## Calculated elastic constant C12 and density of states near the Fermi level for crystals of the Cu3Au type that contain platinum

For 6 crystals of the Cu3Au type that contain platinum, I calculated the elastic constant C12 and density of states near the Fermi level with PBE in Quantum ESPRESSO 7.5, and the results are in the table below.

```
crystal  C12 (GPa)  DOS within 0.2 eV of the Fermi level (states/eV per atom)
CuPt3          190                                                       0.86
FePt3          190                                                       1.04
AgPt3          177                                                       0.94
Pt3Sn          166                                                       0.30
Ni3Pt          162                                                       1.58
ScPt3          153                                                       0.71
```

For these crystals, the elastic constant C12 does not follow the density of states near the Fermi level in any obvious way.